**Sheets that contain cadmium: ionisation energy and minimum direct gap**

The table below lists the ionisation energy and minimum direct gap of 13 sheets that contain cadmium, which we calculate with HSE06 in VASP 6.6.1. Before these calculations, the crystal structures are relaxed with PBE.

```
crystal  ionisation energy (eV)  minimum direct gap (eV)
CdSnI4                    6.317                     2.93
CdSnBr6                   8.085                     3.09
MgCdBr4                   8.066                     4.69
CaCdCl4                   9.008                     5.55
CdHgCl4                   8.654                     3.95
CdBr2                     8.148                     4.46
CdI2                      7.109                     3.67
ZnCdI4                    6.944                     3.27
ZnCdF4                   10.532                     6.20
CdHgBr4                   7.901                     3.25
CdHgI4                    6.932                     2.36
CdCl2                     8.998                     5.33
ZnCdBr4                   7.994                     4.54
```

- The minimum direct gap and the ionisation energy largely go together: a larger minimum direct gap usually comes with a higher ionisation energy.
- An exception is MgCdBr4: its minimum direct gap of 4.69 eV is larger than that of CdHgCl4 (3.95 eV), while its ionisation energy of 8.066 eV is lower than that of CdHgCl4 (8.654 eV).
- Of the crystals in the table, 4 contain iodine. Their mean ionisation energy is 6.825 eV, that of the others 8.598 eV.
- The ionisation energy is highest for ZnCdF4, at 10.532 eV, and lowest for CdSnI4, at 6.317 eV.